**Table of work function, layer spacing and net spin moment per atom for sheets that contain chromium**

For this part of the report, 14 sheets that contain chromium were calculated with rev-vdW-DF2 in VASP, and their work function, layer spacing and net spin moment per atom are given in the table.

| crystal | form | work function (eV) | layer spacing (Å) | net moment per atom (μB) |
|---|---|---|---|---|
| TiCrS4 | 2 layers | 6.15 | 5.631 | 0.35 |
| VCrCl6 | 2 layers | 6.05 | 5.731 | 0.62 |
| MnCrP2S6 | 2 layers | 4.68 | 6.281 | 0.70 |
| NbCrSe4 | 2 layers | 5.36 | 6.143 | 0.42 |
| CrAsSe4 | 2 layers | 5.74 | 5.742 | 0.31 |
| CrTe2 | 4 layers | 5.30 | 6.104 | 0.81 |
| TiCrTe4 | 2 layers | 5.13 | 6.656 | 0.42 |
| CrPt3Se8 | 2 layers | 5.55 | 5.143 | 0.23 |
| TaCrTe4 | 2 layers | 4.90 | 6.742 | 0.46 |
| CrPSe4 | 2 layers | 5.38 | 6.338 | 0.49 |
| TaCrSe4 | 2 layers | 5.31 | 6.246 | 0.44 |
| NbCrSe2S2 | 2 layers | 5.49 | 5.981 | 0.41 |
| HfCrTe2S2 | 2 layers | 5.44 | 6.377 | 0.41 |
| CrCuTe2 | 3 layers | 4.74 | 6.069 | 0.75 |

At the top end, the work function of TiCrS4 was 6.15 eV. At the bottom end was MnCrP2S6, with a work function of 4.68 eV. When the crystals were compared, those with a larger layer spacing mostly had a smaller work function. An exception to this was HfCrTe2S2: its layer spacing (6.377 Å) was larger than that of CrCuTe2 (6.069 Å), but its work function (5.44 eV) was larger than that of CrCuTe2 (4.74 eV). Another exception was TiCrTe4 compared with MnCrP2S6. With 6.656 Å, TiCrTe4 had the larger layer spacing (against 6.281 Å for MnCrP2S6), yet we obtained a larger work function for TiCrTe4, 5.13 eV against 4.68 eV. The 5 crystals that contain tellurium had a mean work function of 5.10 eV, while the mean for the remaining crystals was 5.52 eV.